Films with (001) faces that contain tellurium, with calculated electron affinity, mean nearest-neighbour distance and minimum direct gap

Each row of the table is one of 12 films with (001) faces that contain tellurium, and the columns give its electron affinity, mean nearest-neighbour distance and minimum direct gap. The numbers were calculated in GPAW 26.7.0 with PBE.

| crystal | crystal structure | film | electron affinity (eV) | mean nearest-neighbour distance (Å) | minimum direct gap (eV) |
|---|---|---|---|---|---|
| Si5Te2O8(001) | – | 9 Å, Te at the surface | 4.10 | 1.7279 | 1.64 |
| Mg2TeS(001) | – | 12 Å, S at the surface | 3.58 | 2.6229 | 1.16 |
| PtBiTe(001) | P2_13 | 6.8 Å | 4.32 | 2.7094 | 0.27 |
| Mg2TeSe(001) | – | 12 Å, Se at the surface | 3.78 | 2.7209 | 1.11 |
| MgTe(001) | – | 12 Å, Te at the surface | 4.28 | 2.8777 | 1.04 |
| SrTe2(001) | Pa-3 | 15.9 Å | 3.49 | 2.9653 | 1.54 |
| SrSnTe2(001) | – | 13 Å, Sn at the surface | 4.05 | 3.1252 | 0.79 |
| PbTe(001) | rock salt | 9.8 Å | 3.74 | 3.1824 | 0.86 |
| KNaTe(001) | Pnma | 14.1 Å | 1.74 | 3.2063 | 1.81 |
| SrCaTe2(001) | – | 13 Å, Ca at the surface | 3.02 | 3.2206 | 1.91 |
| SrTe(001) | – | 13 Å, Sr at the surface | 2.64 | 3.3199 | 1.92 |
| BaSrTe2(001) | – | 13 Å, Ba at the surface | 2.46 | 3.3523 | 1.61 |

SrTe(001) has the largest minimum direct gap in the table, at 1.92 eV. The smallest minimum direct gap belongs to PtBiTe(001), at 0.27 eV. The minimum direct gap and the electron affinity mostly move in opposite directions: a larger minimum direct gap usually comes with a smaller electron affinity.

Compare Si5Te2O8(001) with Mg2TeS(001). Although Si5Te2O8(001) has the larger minimum direct gap (1.64 eV, against 1.16 eV), its electron affinity of 4.10 eV is larger than the 3.58 eV of Mg2TeS(001). A further exception is MgTe(001). Its minimum direct gap is larger than that of SrSnTe2(001) (1.04 eV against 0.79 eV), but its electron affinity is larger (4.28 eV against 4.05 eV). Si5Te2O8(001) and BaSrTe2(001) have nearly the same minimum direct gap (1.64 eV and 1.61 eV) but clearly different electron affinities: 4.10 eV and 2.46 eV.